# Crystals of the CsCl type: maximum zone-centre phonon frequency without LO shift, lattice parameter a and melting point

For 10 crystals of the CsCl type, we calculated the maximum zone-centre phonon frequency without LO shift, lattice parameter a and melting point with r2SCAN, using VASP. The results are collected in the table below. A machine-learned potential gave a first melting point, which was then corrected to r2SCAN.

```
crystal  max. phonon at Γ, no LO shift (cm⁻¹)  a (Å)  melting point (K)
CsBr                                       71  4.325                744
InRh                                      176  3.209               1739
GaNi                                      214  2.877               1285
AlRh                                      293  2.980               2678
ScRu                                      219  3.199               1903
AlCo                                      350  2.822               2387
ZrRu                                      189  3.261               2422
RbI                                        63  4.433                620
MgAg                                      207  3.300               1065
TiRu                                      230  3.070               2482
```

At the top of the range in maximum zone-centre phonon frequency without LO shift sits AlCo with 350 cm⁻¹, and at the bottom RbI with 63 cm⁻¹. In most cases, the crystal with the higher maximum zone-centre phonon frequency without LO shift has the smaller lattice parameter a. Compare MgAg and InRh: MgAg has a higher maximum zone-centre phonon frequency without LO shift, 207 cm⁻¹ against 176 cm⁻¹, and still its lattice parameter a of 3.300 Å is larger than the 3.209 Å of InRh.